Calculated mean nearest-neighbour distance and surface energy of films with (111) faces

Calculated values of the mean nearest-neighbour distance and surface energy are reported for 11 films with (111) faces. UPET 0.3.1 was used throughout, with PET-MAD-S 1.6 as the method.

```
crystal     crystal structure    film  mean nearest-neighbour distance (Å)  surface energy (J/m²)
CaF2(111)            fluorite   9.6 Å                               2.3399                  0.500
SrF2(111)            fluorite   6.6 Å                               2.4696                  0.449
Mo(111)                   bcc   7.2 Å                               2.5634                  3.360
W(111)                  Pm-3n   6.9 Å                               2.6048                  3.861
Ru(111)                   fcc  11.0 Å                               2.6061                  2.330
LiZn(111)               Fd-3m   3.6 Å                               2.6124                  0.539
Nb(111)                   bcc   6.7 Å                               2.7010                  2.651
HgPt3(111)         Cu3Au type   6.9 Å                               2.7878                  1.212
ZnAg3(111)         Cu3Au type   6.9 Å                               2.8314                  0.900
Zr3Al(111)         Cu3Au type  10.0 Å                               2.9831                  1.761
BaCl2(111)           fluorite  12.8 Å                               3.1617                  0.229
```

The mean nearest-neighbour distance does not vary in any systematic way with the surface energy for these crystals. Of all entries, W(111) shows the highest surface energy (3.861 J/m²) and BaCl2(111) the lowest (0.229 J/m²).